# Calculated Fermi velocities of crystals of two elements

The following table contains calculated Fermi velocities for 8 crystals of two elements. The calculations were done with r2SCAN in VASP. Prior to these calculations, the crystal structures were relaxed with PBE. The mean atomic mass follows from the formula alone and is not a result of the calculations.

```
crystal            mean Fermi velocity (×10⁵ m/s)  mean atomic mass (u)
AlCo (CsCl type)                             3.15                 42.96
MnO (P4_2/mmc)                               3.29                 35.47
Co2Rh (CdI2 type)                            3.67                 73.59
NbAl (R-3m)                                  5.00                 59.94
NiTe (NiAs type)                             5.07                 93.15
GaP (rock salt)                              8.05                 50.35
PdBi2 (I4/mmm)                               8.79                174.79
SnP (NiAs type)                             10.96                 74.84
```

Crystals with a higher Fermi velocity tend to have a higher mean atomic mass as well, although the trend is not without exceptions. The tendency does not hold for GaP and Co2Rh. The Fermi velocity of GaP is higher (8.05 ×10⁵ m/s, against 3.67 ×10⁵ m/s for Co2Rh). Its mean atomic mass is lower (50.35 u, against 73.59 u). The Fermi velocity ranges from 3.15 ×10⁵ m/s for AlCo to 10.96 ×10⁵ m/s for SnP.